## Table of outward shift of the neighbours, defect formation energy and density of states near the Fermi level for arsenic vacancies

The table below lists the outward shift of the neighbours, defect formation energy and density of states near the Fermi level of 8 arsenic vacancies, all calculated with PBE in the unnamed plane-wave code.

```
crystal     crystal structure                                      defect  mean outward shift of neighbours (Å)  defect formation energy (eV)  DOS within 0.4 eV of the Fermi level (states/eV per atom)
Sc2Ta2GaAs               F222                As vacancy, cell of 35 atoms                                 -0.03                         4.002                                                      0.581
Ta2AsP                   Imm2                As vacancy, cell of 35 atoms                                 -0.02                         3.763                                                      0.300
Nb4AsP3                    C2                As vacancy, cell of 31 atoms                                 -0.03                         3.553                                                      0.410
Sn4As3P                 Pm-3m                As vacancy, cell of 31 atoms                                  0.00                         0.899                                                      0.425
Nb2AsP                   Imm2                As vacancy, cell of 35 atoms                                 -0.01                         3.723                                                      0.408
LaOs4As12                Im-3                As vacancy, cell of 33 atoms                                  0.14                         2.859                                                      0.227
WAs2                     C2/m  As vacancy (8-fold site), cell of 35 atoms                                  0.00                         1.898                                                      0.466
LaAs                rock salt                As vacancy, cell of 31 atoms                                  0.09                         0.025                                                      0.298
```

The defect formation energy and the outward shift of the neighbours broadly run against each other here. Where the defect formation energy is higher, the outward shift of the neighbours is mostly smaller. An example that breaks the trend is the As vacancy in LaOs4As12, which has a higher defect formation energy than the As vacancy in Sn4As3P (2.859 eV and 0.899 eV) but an outward shift of the neighbours that is larger (0.14 Å and 0.00 Å). The mean outward shift of the neighbours is -0.01 Å among the 4 crystals that contain phosphorus and 0.05 Å among the rest.

All defects here carry no charge. Their energies are given for atoms exchanged with the pure elements.